### Gap between filled and empty levels, maximum atomic spin moment, distance to the site's neighbours and change in volume per atom for a set of point defects in crystals that contain silicon

Values: gap between filled and empty levels, maximum atomic spin moment, distance to the site's neighbours and change in volume per atom of 12 point defects in crystals that contain silicon, obtained from PBEsol calculations run in the unnamed plane-wave code.

| crystal | crystal structure | defect | gap between filled and empty levels (eV) | max. spin moment of an atom (μB) | mean distance to neighbours (Å) | change in volume (%) |
|---|---|---|---|---|---|---|
| MgSiN2 | Pna2_1 | 12.5% Sb | 0.151 | 0.19 | 2.40 | 3.47 |
| SiGe5N8 | Cc | C-doped, cell of 28 atoms | 0.958 | 0.43 | 1.90 | 0.79 |
| Si3N4 | P31c | Re-doped, cell of 28 atoms | 0.151 | 0.44 | 1.95 | 2.92 |
| RuSi | P2_13 | 12.5% Ir | 0.000 | 0.13 | 2.70 | 0.50 |
| SiC | R3m | 3.12% Cu | 0.000 | 0.20 | 2.00 | 0.35 |
| SiO2 | C2 | 12.5% Sb | 0.650 | 0.20 | 1.98 | 1.53 |
| Y2Si2O7 | P2_1/m | Fe-doped, cell of 44 atoms | 0.806 | 2.75 | 1.77 | 0.28 |
| Th2SiGeO8 | I-4m2 | B-doped, cell of 48 atoms | 0.094 | 0.15 | 1.49 | -2.07 |
| SiN2 | Pa-3 | W-doped, cell of 48 atoms | 0.237 | 1.00 | 2.03 | 2.82 |
| TiSiO4 | C2 | Bi-doped, cell of 36 atoms | 0.481 | 0.23 | 2.10 | -3.33 |
| ZnSiN2 | Pna2_1 | Sb-doped, cell of 32 atoms | 0.000 | 0.17 | 2.06 | 4.06 |
| Cu2SiS3 | Cmc2_1 | Cd-doped, cell of 36 atoms | 0.000 | 0.16 | 2.50 | 2.42 |

In most pairs of crystals, the one with the larger maximum atomic spin moment also has the larger gap between filled and empty levels. The trend fails for Re-doped Si3N4 against SiO2 with 12.5% Sb. With the larger maximum atomic spin moment (0.44 μB against 0.20 μB), Re-doped Si3N4 has the smaller gap between filled and empty levels (0.151 eV against 0.650 eV).